The following table gathers 12 crystals of space group R-3. For each of them, the maximum zone-centre phonon frequency without LO shift, band gap and refractive index were obtained by calculation with r2SCAN in the unnamed code.

| crystal | max. phonon at Γ, no LO shift (cm⁻¹) | band gap (eV) | long-wavelength refractive index |
|---|---|---|---|
| TaNbH2O6 | 1298 | 2.5 | 2.55 |
| NbGaCl6 | 353 | 1.4 | 2.26 |
| BaTiO3 | 692 | 4.0 | 2.13 |
| Sr2ScBiO6 | 714 | 2.7 | 2.10 |
| HfZnO3 | 670 | 4.6 | 2.08 |
| SrTiO3 | 701 | 4.1 | 2.07 |
| ZnSnO3 | 633 | 2.2 | 2.06 |
| MgHfO3 | 675 | 5.6 | 1.93 |
| KNbO3 | 788 | 4.4 | 1.89 |
| KTaO3 | 791 | 5.1 | 1.83 |
| ZrZnF6 | 642 | 6.6 | 1.49 |
| RbAsF6 | 677 | 6.6 | 1.40 |

Of all the crystals in the table, TaNbH2O6 has the highest refractive index, 2.55, and RbAsF6 the lowest, 1.40. A larger band gap mostly goes together with a lower refractive index in this table, although some crystals depart from this.

Exceptions exist, and BaTiO3 and ZnSnO3 provide one. Although BaTiO3 has the larger band gap of the two, 4.0 eV against 2.2 eV, its refractive index of 2.13 is higher than that of ZnSnO3, 2.06. Among the 9 crystals that contain oxygen, the mean refractive index is 2.07. The remaining crystals have a mean of 1.72.